The elastic constant C44 and degree of spin polarisation near the Fermi level of crystals of space group P4/mmm from calculation

Calculated values of elastic constant C44 and degree of spin polarisation near the Fermi level for 9 crystals of space group P4/mmm are collected in the table. All calculations used PBEsol and were run in the unnamed plane-wave code.

| crystal | C44 (GPa) | degree of spin polarisation (%) |
|---|---|---|
| Ba2MnFeO6 | 123.7 | 50 |
| Fe5Ni4Pt | 138.9 | 44 |
| Mn4FeCo3 | 155.1 | 80 |
| ZrNbV2N4 | 107.0 | 18 |
| V2AlFe3 | 112.0 | 51 |
| MnAl | 135.3 | 39 |
| Ca2Cr2O5 | 42.1 | 86 |
| Mn2ZnNi | 117.5 | 45 |
| Ba2TiFeO6 | 124.0 | 41 |

Ca2Cr2O5 has the highest degree of spin polarisation near the Fermi level in the table, at 86 %, and ZrNbV2N4 the lowest, at 18 %. The degree of spin polarisation near the Fermi level and the elastic constant C44 show no clear relation in this table.